The table below holds the change in volume per atom and density of states near the Fermi level of 10 point defects in crystals that contain carbon, obtained from LDA calculations performed in SIESTA 5.4.2.

| crystal | crystal structure | defect | change in volume (%) | DOS within 0.4 eV of the Fermi level (states/eV per atom) |
|---|---|---|---|---|
| Ta4NbC5 | R-3m | 8.33% W | -0.42 | 0.334 |
| NbC | rock salt | 25% Sn | 5.55 | 0.423 |
| SiGe2C | R3m | 25% S | 9.26 | 0.194 |
| NbSi3C4 | P3m1 | 6.25% N | -0.56 | 0.275 |
| GeSn3C2 | P3m1 | 8.33% B | 0.27 | 0.121 |
| GaMo2C | P6_3/mmc | 12.5% Sn, +1.2% biaxial strain in the (0001) plane | 1.16 | 0.577 |
| Hf2TlC | P6_3/mmc | 12.5% S | 1.72 | 0.302 |
| Ca2Sc2P2C | P-6m2 | 25% Ge | 1.51 | 0.297 |
| Si3C | R-3m | 16.7% P | 2.54 | 0.230 |
| SnC | P3m1 | 8.33% N | 0.22 | 0.122 |

The data give no clear link between the density of states near the Fermi level and the change in volume per atom. The highest density of states near the Fermi level belongs to GaMo2C with 12.5% Sn (0.577 states/eV per atom), the lowest to GeSn3C2 with 8.33% B (0.121 states/eV per atom).